## Computed change in volume per atom, distance to the site's neighbours and gap between filled and empty levels across point defects in crystals that contain chlorine

We ran r2SCAN calculations in VASP for 11 point defects in crystals that contain chlorine. The table gives the resulting change in volume per atom, distance to the site's neighbours and gap between filled and empty levels for each of them.

| crystal | crystal structure | defect | change in volume (%) | mean distance to neighbours (Å) | gap between filled and empty levels (eV) |
|---|---|---|---|---|---|
| YBi2ClO4 | P4/mmm | I-doped, cell of 32 atoms | 3.06 | 3.660 | 1.77 |
| K3BaSe2Cl | P4/mmm | I-doped, cell of 28 atoms | 2.27 | 3.427 | 1.34 |
| LaTeCl | P4/nmm | 12.5% Ba | 1.80 | 3.337 | 0.00 |
| K2PdCl4 | P4/mmm | Sr-doped, cell of 28 atoms | -2.25 | 3.046 | 0.00 |
| KCl | rock salt | Cu-doped, cell of 32 atoms | -1.88 | 2.905 | 2.57 |
| CdHClO | P6_3mc | S-doped, cell of 32 atoms | 0.29 | 2.716 | 0.00 |
| RbNiCl3 | P6_3/mmc | Sb-doped, cell of 30 atoms | 4.45 | 2.629 | 0.00 |
| Na3ClO | Pm-3m | Pb-doped, cell of 40 atoms | 4.24 | 2.362 | 0.00 |
| Rb2PtCl4 | P4/mmm | Pd-doped, cell of 28 atoms | 0.14 | 2.321 | 1.74 |
| CuCl | zinc blende | S-doped, cell of 32 atoms | -0.15 | 2.154 | 0.00 |
| YClO | P4/nmm | Zr-doped, cell of 24 atoms | 0.62 | 2.119 | 1.07 |

At the top of the range, the change in volume per atom of Sb-doped RbNiCl3 is largest, at 4.45 %. At the bottom sits Sr-doped K2PdCl4, with -2.25 %. The change in volume per atom does not follow the distance to the site's neighbours in any obvious way here.

Of all the crystals, 3 contain potassium. Their mean change in volume per atom is -0.62 %, against 1.81 % for the remaining ones. A nearly equal distance to the site's neighbours, 2.362 Å for Pb-doped Na3ClO and 2.321 Å for Pd-doped Rb2PtCl4, does not mean a similar change in volume per atom: here it is 4.24 % against 0.14 %.